Calculated formation energy, lattice parameter b and lattice parameter a across crystals of space group Pmmm that contain nitrogen

The values of formation energy, lattice parameter b and lattice parameter a in the table come from PBEsol calculations in Quantum ESPRESSO on 10 crystals of space group Pmmm that contain nitrogen. These results leave open whether all of the crystals can be made. Several exist only on paper.

```
crystal,formation energy (eV/atom),b (Å),a (Å)
Sc3GaN4,-1.579,4.451,3.124
HfTi2CrN4,-1.586,4.295,3.026
Ti2BrNF2,-2.262,3.893,3.105
Mn3Al2Co3N2,-0.413,3.700,3.689
YIn3N4,-0.358,4.754,3.339
YScAl2N4,-1.347,4.454,3.122
Mn3In2Co3N2,-0.183,3.879,3.761
Mn3Ga2Co3N2,-0.330,3.705,3.700
Hf3TiN4,-1.936,4.438,3.142
Mn3Co3Ni2N2,-0.142,3.686,3.650
```

The table places Mn3In2Co3N2 at the top in lattice parameter a, with 3.761 Å, and HfTi2CrN4 at the bottom, with 3.026 Å. A larger lattice parameter a tends to go with a higher formation energy in this set. One exception involves Mn3Ga2Co3N2 and Mn3Co3Ni2N2. The lattice parameter a of Mn3Ga2Co3N2 is larger (3.700 Å against 3.650 Å), but its formation energy is lower (-0.330 eV/atom against -0.142 eV/atom).